## Computed change in volume per atom and distance to the site's neighbours of point defects in crystals that contain oxygen

MACE-MPA-0 calculations in MACE gave the change in volume per atom and distance to the site's neighbours listed here for 11 point defects in crystals that contain oxygen.

| crystal | crystal structure | defect | change in volume (%) | mean distance to neighbours (Å) |
|---|---|---|---|---|
| Mg2ZnO3 | Immm | 6.67% As | 7.7 | 2.365 |
| Zn3CdO4 | Pm | Y-doped, cell of 32 atoms | 3.2 | 2.158 |
| MnIn2FeO6 | P-6m2 | 12.5% Sn | −0.2 | 2.140 |
| HfTiO4 | P2_12_12 | Zr-doped, cell of 24 atoms | 0.6 | 2.123 |
| Cu2O | Pn-3m | Mo-doped, cell of 48 atoms | 1.0 | 2.090 |
| Ba2TiTaO6 | P4/mmm | 16.7% N | 1.7 | 2.055 |
| HfO2 | P4_2/nmc | Rh-doped, cell of 24 atoms | 3.1 | 2.017 |
| Si3GeO8 | Cmmm | B-doped, cell of 48 atoms | 0.7 | 1.957 |
| Al4GeO8 | C2/m | 12.5% Zn | 1.8 | 1.932 |
| CaCu2O2 | I4_1/amd | 25% Co | 5.7 | 1.878 |
| Cu7AgO4 | P2/m | N-doped, cell of 24 atoms | −0.1 | 1.830 |

Across these crystals, the distance to the site's neighbours showed no clear dependence on the change in volume per atom. In change in volume per atom, the table spanned −0.2 % (MnIn2FeO6 with 12.5% Sn) to 7.7 % (Mg2ZnO3 with 6.67% As).